This table gathers calculated values of effective electron mass and effective hole mass for 9 crystals of two elements. The calculations used LDA and were run in GPAW. All structures had been relaxed with HSE06 before these calculations. We list the mean atomic mass for reference. It follows from the formula.

| crystal | structure | mean atomic mass (u) | electron mass (mₑ) | hole mass (mₑ) |
|---|---|---|---|---|
| ZnTe | wurtzite | 96.49 | 0.1 | 0.19 |
| MgTe | wurtzite | 75.95 | 0.2 | 0.43 |
| SiC | P6_3mc | 20.05 | 0.4 | 0.64 |
| SiC | zinc blende | 20.05 | 0.3 | 0.51 |
| BeO | P4_2/mnm | 12.51 | 0.6 | 1.18 |
| AlN | rock salt | 20.49 | 0.4 | 0.61 |
| BeSe | NiAs type | 43.99 | 0.4 | 0.38 |
| SiO2 | I-42d | 20.03 | 1.9 | 2.64 |
| SnO2 | rutile | 50.24 | 0.2 | 1.37 |

The mean atomic mass and the effective electron mass broadly move in opposite directions: where the mean atomic mass is higher, the effective electron mass is mostly smaller. For BeSe and SiC (zinc blende) the pattern is reversed: BeSe leads in mean atomic mass (43.99 u against 20.05 u), yet its effective electron mass is larger (0.4 mₑ against 0.3 mₑ). For SiC (P6_3mc) and SiO2, the mean atomic mass is almost the same (20.05 u and 20.03 u), while the effective electron mass differs markedly (0.4 mₑ and 1.9 mₑ).